### The Poisson's ratio, transverse speed of sound and maximum zone-centre phonon frequency without LO shift of crystals of space group R3m from calculation

Using MACE and MACE-MPA-0, we determined the Poisson's ratio, transverse speed of sound and maximum zone-centre phonon frequency without LO shift of 13 crystals of space group R3m. The table summarizes these results.

| crystal | Poisson's ratio | transverse speed of sound (km/s) | max. phonon at Γ, no LO shift (cm⁻¹) |
|---|---|---|---|
| SiGe9 | 0.2578 | 2.965 | 345.18 |
| Zr4HfCN4 | 0.2602 | 4.237 | 528.14 |
| LaLuBiP | 0.2782 | 2.079 | 223.20 |
| ZrWSiC | 0.3029 | 2.514 | 421.40 |
| Ti7VC4 | 0.3043 | 3.638 | 676.93 |
| Si3Ge5C2 | 0.3117 | 2.752 | 554.48 |
| Zn3CdSe2S2 | 0.3166 | 2.241 | 309.42 |
| Cd3Hg2Te3Se2 | 0.3371 | 1.447 | 172.80 |
| Mg5Te4S | 0.3517 | 1.983 | 341.57 |
| Li2Ag | 0.3669 | 1.528 | 323.31 |
| Fe2NiPt | 0.3699 | 2.047 | 240.84 |
| Cu2BiCl | 0.3881 | 1.286 | 229.64 |
| Mg2Cu3O5 | 0.4125 | 2.232 | 510.21 |

Crystals with a higher maximum zone-centre phonon frequency without LO shift mostly showed a higher transverse speed of sound as well. One deviation concerned Li2Ag and LaLuBiP. Although Li2Ag had the higher maximum zone-centre phonon frequency without LO shift, with 323.31 cm⁻¹ against 223.20 cm⁻¹, its transverse speed of sound (1.528 km/s) was lower than that of LaLuBiP (2.079 km/s).

Mg5Te4S and Zn3CdSe2S2 formed a further exception: the maximum zone-centre phonon frequency without LO shift of Mg5Te4S was higher (341.57 cm⁻¹ against 309.42 cm⁻¹), whereas its transverse speed of sound was lower (1.983 km/s against 2.241 km/s). Among these crystals, the maximum zone-centre phonon frequency without LO shift was highest for Ti7VC4, with 676.93 cm⁻¹, and lowest for Cd3Hg2Te3Se2, with 172.80 cm⁻¹.